Crystals of space group P-6m2 compared by mean nearest-neighbour distance, minimum direct gap, effective hole mass and formation energy

We calculated the mean nearest-neighbour distance, minimum direct gap, effective hole mass and formation energy of 10 crystals of space group P-6m2. The method was PBEsol, and the runs were done in SIESTA. Whether all of these crystals can be made is a separate question. Calculations like these do not answer it. Some of the crystals exist only on paper.

```
crystal    mean nearest-neighbour distance (Å)  minimum direct gap (eV)  hole mass (mₑ)  formation energy (eV/atom)
Pb4Se3S                                  2.956                     1.13           0.264                     −0.4646
Lu2ScGaS6                                2.496                     0.57           0.273                     −1.6064
Ca3Te2Se                                 3.071                     2.55           0.421                     −1.7632
Sr3Te2Se                                 3.226                     2.59           0.514                     −1.8714
Mg3SeS2                                  2.646                     2.08           0.525                     −1.3780
NaLi2CuS2                                2.570                     0.74           0.552                     −0.8017
Ca3SeS2                                  2.850                     2.51           0.663                     −2.2036
Sc2BrNF2                                 2.232                     1.88           1.147                     −2.8797
Ba3SeS2                                  3.193                     2.32           1.557                     −2.2377
La2BrNF2                                 2.522                     1.48           2.249                     −3.0169
```

Sr3Te2Se has the largest minimum direct gap here, 2.59 eV. Lu2ScGaS6 has the smallest, 0.57 eV. The minimum direct gap and the mean nearest-neighbour distance tend to move together. A larger minimum direct gap usually comes with a larger mean nearest-neighbour distance. There can be exceptions. Not every pair follows this. For Sc2BrNF2, the minimum direct gap is 1.88 eV, above the 0.74 eV of NaLi2CuS2. But the mean nearest-neighbour distance of Sc2BrNF2 is 2.232 Å, which is smaller than the 2.570 Å of NaLi2CuS2. One more exception involves Mg3SeS2 and Pb4Se3S. On minimum direct gap, Mg3SeS2 is ahead with the larger value: 2.08 eV against 1.13 eV. On mean nearest-neighbour distance, though, Mg3SeS2 comes out smaller: 2.646 Å against 2.956 Å. Now split the table. 6 crystals contain selenium. Their mean minimum direct gap is 2.20 eV. The others average 1.17 eV.